Crystals that contain nickel, calculated density, longitudinal speed of sound and transverse speed of sound

I calculated the density, longitudinal speed of sound and transverse speed of sound for 7 crystals that contain nickel with PBEsol, using GPAW, and list the results below.

\begin{tabular}{lrrrr}
\hline
crystal & structure & density (g/cm³) & longitudinal speed of sound (km/s) & transverse speed of sound (km/s) \\
\hline
K2NiAs2 & Cmcm & 3.71 & 3.33 & 1.89 \\
NiF2 & rutile & 4.91 & 6.06 & 2.85 \\
ScNiSb & half-Heusler & 6.84 & 5.60 & 3.29 \\
AlNiCu2 & P2/m & 7.54 & 5.57 & 2.60 \\
MnNiSb & half-Heusler & 7.95 & 5.08 & 2.66 \\
Ni3Pb2O2 & R-3m & 9.49 & 3.24 & 1.76 \\
Ni3Sn & Cu3Au type & 9.85 & 5.62 & 3.02 \\
\hline
\end{tabular}

Sorting by longitudinal speed of sound does not bring the density into any clear order. Although the longitudinal speed of sound of ScNiSb (5.60 km/s) is close to that of Ni3Sn (5.62 km/s), their values of density, 6.84 g/cm³ and 9.85 g/cm³, are well separated. I find the largest value of density for Ni3Sn, 9.85 g/cm³, and the smallest for K2NiAs2, 3.71 g/cm³.